Films that contain cobalt, mean nearest-neighbour distance and work function

Table of mean nearest-neighbour distance and work function, calculated with PBEsol in Quantum ESPRESSO, covering 11 films that contain cobalt.

| crystal | crystal structure | film | mean nearest-neighbour distance (Å) | work function (eV) |
|---|---|---|---|---|
| Co2Rh(001) | Immm | 15.4 Å | 2.480 | 4.5 |
| TiCo(110) | CsCl type | 10.4 Å | 2.467 | 4.2 |
| Al2CoRu(110) | P4/mmm | 8.2 Å | 2.465 | 4.9 |
| Al6Co2NiRu3(10-10) | P-3m1 | 7.1 Å | 2.458 | 4.6 |
| Co3Pd(100) | Imm2 | 5.1 Å | 2.384 | 4.5 |
| Fe5Co2(110) | C2/m | 3.8 Å | 2.317 | 4.6 |
| TiCoNiSi2(100) | I-4m2 | 5.4 Å | 2.291 | 4.7 |
| CoSi(001) | P2_13 | 11.0 Å | 2.289 | 4.6 |
| Co3Si2(11-20) | P-6m2 | 7.5 Å | 2.263 | 5.0 |
| CoP(001) | – | 11 Å, P at the surface | 2.175 | 5.1 |
| Co2B(101) | I4/mcm | 4.8 Å | 2.041 | 4.9 |

The largest work function in the table is that of CoP(001) (5.1 eV), the smallest that of TiCo(110) (4.2 eV). Most crystals with a larger work function have a smaller mean nearest-neighbour distance, but the trend is not strict. Compare Al2CoRu(110) with CoSi(001): Al2CoRu(110) has the larger work function (4.9 eV against 4.6 eV) but the larger mean nearest-neighbour distance (2.465 Å against 2.289 Å).